Computed density and volume per atom for a set of crystals of space group P-3m1

Here we compare 15 crystals of space group P-3m1 in terms of their density and volume per atom. The values were computed with SevenNet-0, using SevenNet 0.13.0. The mean atomic mass is included for reference. It comes from the formula, not from the calculations.

| crystal | density (g/cm³) | volume per atom (Å³) | mean atomic mass (u) |
|---|---|---|---|
| Hf2N2O | 11.1 | 12.0 | 80.2 |
| Cu5Au3Sb8 | 9.2 | 21.3 | 117.7 |
| V2Tl4O7 | 6.6 | 19.9 | 79.3 |
| Mg4ZnCdO6 | 4.9 | 10.4 | 30.9 |
| Na2CrCoO4 | 4.3 | 10.7 | 27.6 |
| YScAl2O6 | 4.2 | 11.3 | 28.4 |
| Rb2Al2Bi2O7 | 4.9 | 19.7 | 58.1 |
| BaMg2N2 | 4.4 | 16.1 | 42.8 |
| ZnMoN2 | 7.4 | 10.6 | 47.3 |
| Gd2SO2 | 7.2 | 17.4 | 75.7 |
| HfW3Mo2N6 | 13.3 | 10.5 | 83.8 |
| CoRh | 10.5 | 12.7 | 80.9 |
| Hf2TiC3 | 10.3 | 11.8 | 73.5 |
| Zr2TiO6 | 5.6 | 10.7 | 36.3 |
| Ba2CoCuO6 | 5.9 | 14.0 | 49.3 |

Crystals with a higher density mostly show a higher mean atomic mass too, even if a few do not follow this pattern. Compare Hf2N2O with Cu5Au3Sb8. Although Hf2N2O has the higher density (11.1 g/cm³ versus 9.2 g/cm³), its mean atomic mass of 80.2 u is lower than that of Cu5Au3Sb8, which is 117.7 u. The volume per atom explains the result. It is 21.3 Å³ for Cu5Au3Sb8 and 12.0 Å³ for Hf2N2O, and this difference more than makes up for the heavier atoms of Cu5Au3Sb8, so Cu5Au3Sb8 has the lower density. The same kind of deviation appears for ZnMoN2 relative to V2Tl4O7. Here ZnMoN2 has the higher density, 7.4 g/cm³ against 6.6 g/cm³, and yet a mean atomic mass of 47.3 u, which is lower than the value of 79.3 u for V2Tl4O7. One might expect the crystal with heavier atoms to be the denser one. For V2Tl4O7 and ZnMoN2 this is not so, because the volume per atom of V2Tl4O7, 19.9 Å³, is enough above that of ZnMoN2, 10.6 Å³, to make V2Tl4O7 the less dense. Averaged over the 3 crystals that contain hafnium, the density is 11.6 g/cm³, compared with 6.3 g/cm³ for the remaining ones.